Using GPAW and the HSE06@PBE method, we computed the electron affinity, ionisation energy and band gap for 10 films with (001) faces that contain fluorine, and the table gathers them in one place. These calculations start from structures that had already been relaxed, using r2SCAN rather than the method applied here.

```
crystal      crystal structure    film  electron affinity (eV)  ionisation energy (eV)  band gap (eV)
NaBF4(001)                Cmcm  13.8 Å                    1.03                  11.102           10.1
NaMgF3(001)               Pnma  10.7 Å                    1.68                   9.834            8.2
MgF2(001)                 Pa-3   7.4 Å                    2.13                   9.967            7.8
NaF(001)             rock salt  11.4 Å                    0.83                   8.627            7.8
CaZnF4(001)             I4_1/a  11.0 Å                    2.81                  10.298            7.5
RbF(001)             rock salt  17.2 Å                    0.65                   7.456            6.8
ZnF2(001)               rutile   6.3 Å                    3.74                  10.018            6.3
PbF2(001)             P4_12_12   8.0 Å                    1.74                   7.477            5.7
NaBiF6(001)              Fm-3m   8.6 Å                    6.50                  11.915            5.4
Cs3HF2(001)               Immm  19.2 Å                    0.65                   3.647            3.0
```

Crystals with a higher ionisation energy tend to have a larger electron affinity as well. The tendency does not hold everywhere. Compared with MgF2(001), NaBF4(001) has a higher ionisation energy (11.102 eV against 9.967 eV) but a smaller electron affinity (1.03 eV against 2.13 eV).